**Calculated band gap and density of crystals that contain lead**

For 21 crystals that contain lead, the band gap and density were calculated with rSCAN, using VASP. The results are given in the following table.

| crystal | band gap (eV) | density (g/cm³) |
|---|---|---|
| ZrTiPb2O6 (I4mm) | 2.5 | 8.0 |
| Nb2SnPb3O9 (Pm) | 2.2 | 7.6 |
| BaTi2PbO6 (P4/mmm) | 2.2 | 7.2 |
| ZrHfPb2Se6 (Cm) | 1.1 | 6.0 |
| PbSe (rock salt) | 0.6 | 8.1 |
| Pb5SeS4 (I4/mmm) | 0.6 | 7.7 |
| Pb3Te2S (I4/mmm) | 0.5 | 7.8 |
| Pb2TeS (P4/mmm) | 0.3 | 7.7 |
| PbSe2 (Pbcn) | 0.3 | 6.5 |
| Sn3PbTe4 (Pm-3m) | 0.2 | 6.7 |
| Al3Pb (Cu3Au type) | 0.0 | 5.7 |
| Sc3PbB (Pm-3m) | 0.0 | 5.7 |
| ZrNb2Pb3O9 (P4/mmm) | 0.0 | 8.4 |
| Sr2NbPbO6 (P4/mmm) | 0.0 | 6.4 |
| HgPbTe2 (R-3m) | 0.0 | 8.7 |
| SiSn2Pb5 (P3m1) | 0.0 | 7.3 |
| AlPb3 (Cu3Au type) | 0.0 | 9.4 |
| Mg4PbAs2P2 (P4/mmm) | 0.0 | 3.9 |
| NbPbO3 (cubic perovskite) | 0.0 | 8.7 |
| Si4Sn5Pb7 (P3m1) | 0.0 | 6.6 |
| SiGe2Pb (P-4m2) | 0.0 | 6.0 |

Within this set of crystals, the band gap and the density showed no clear connection. The highest density in the table was found for AlPb3 (9.4 g/cm³), the lowest for Mg4PbAs2P2 (3.9 g/cm³). The calculations themselves did not show that all the crystals were attainable, and some were known only as theoretical structures.